Calculated band gaps of crystals of three elements

For 9 crystals of three elements I computed the band gaps with PBEsol+D3(BJ). The calculations were carried out in GPAW 26.7.0, and the table summarizes the results. For the geometries, I used structures relaxed beforehand with a different method, PBEsol. The mean atomic mass is given for reference and comes from the chemical formula, not from any calculation.

| crystal | structure | mean atomic mass (u) | band gap (eV) |
|---|---|---|---|
| Li5BrCl4 | Immm | 25.64 | 5.483 |
| AlGa3O6 | R3 | 33.21 | 3.325 |
| Ga3As2N | P3m1 | 62.17 | 0.000 |
| InAgO2 | R-3m | 63.67 | 0.250 |
| Ag3AsO3 | R3c | 63.79 | 1.877 |
| CsSnCl3 | cubic perovskite | 71.59 | 0.528 |
| InCuSe2 | R-3m | 84.08 | 0.000 |
| InAgSe2 | R-3m | 95.16 | 0.000 |
| Lu2BiSb | R-3m | 170.17 | 0.000 |

Crystals with a larger band gap tend to have a lower mean atomic mass, although the trend is not strict. The trend breaks down for CsSnCl3 relative to Ga3As2N. Its band gap is larger, at 0.528 eV against 0.000 eV, but its mean atomic mass is higher, at 71.59 u against 62.17 u. Averaged over the 3 crystals that contain indium, the band gap is 0.083 eV. For the other crystals the mean is 1.869 eV.